**Tin-doped crystals: maximum gap near the Fermi level, substitution energy, change in volume per atom and distance to the site's neighbours**

Unnamed-code calculations with r2SCAN+D3(BJ) supplied the maximum gap near the Fermi level, substitution energy, change in volume per atom and distance to the site's neighbours of the 9 tin-doped crystals tabulated below.

| crystal | crystal structure | defect | max. gap near the Fermi level (eV) | substitution energy (eV) | change in volume (%) | mean distance to neighbours (Å) |
|---|---|---|---|---|---|---|
| GeBiTe3 | P-31m | Sn-doped, cell of 30 atoms | 0.30 | 0.177 | -1.787 | 3.1211 |
| InB2N3 | P3m1 | Sn-doped, cell of 48 atoms | 0.28 | 0.743 | -0.048 | 2.0525 |
| InSe | R3m | Sn-doped, cell of 28 atoms | 0.53 | 1.550 | 0.831 | 2.7788 |
| SiS2 | Ibam | Sn-doped, cell of 48 atoms | 2.79 | 1.458 | 1.423 | 2.3835 |
| GeO2 | P4_2/mnm | Sn-doped, cell of 48 atoms | 2.48 | 0.439 | 1.823 | 2.0081 |
| TiAl2O5 | Cmcm | Sn-doped, cell of 48 atoms | 3.48 | 5.798 | 2.534 | 2.0315 |
| LaAlO3 | R-3c | Sn-doped, cell of 40 atoms | 4.46 | 7.632 | 3.121 | 1.9986 |
| MgZnO2 | P-4m2 | Sn-doped, cell of 32 atoms | 1.67 | 2.206 | 3.363 | 2.2146 |
| WS2 | P6_3/mmc | Sn-doped, cell of 24 atoms | 0.64 | 5.370 | 3.432 | 2.5091 |

The distance to the site's neighbours and the maximum gap near the Fermi level mostly move in opposite directions in this table. Against the trend, Sn-doped WS2 combines a larger distance to the site's neighbours than Sn-doped InB2N3 (2.5091 Å versus 2.0525 Å) with a larger maximum gap near the Fermi level (0.64 eV versus 0.28 eV). In this set the distance to the site's neighbours is largest for Sn-doped GeBiTe3 (3.1211 Å) and smallest for Sn-doped LaAlO3 (1.9986 Å). A mean distance to the site's neighbours of 2.0632 Å holds for the 4 crystals that contain oxygen. For the remaining crystals it is 2.5690 Å.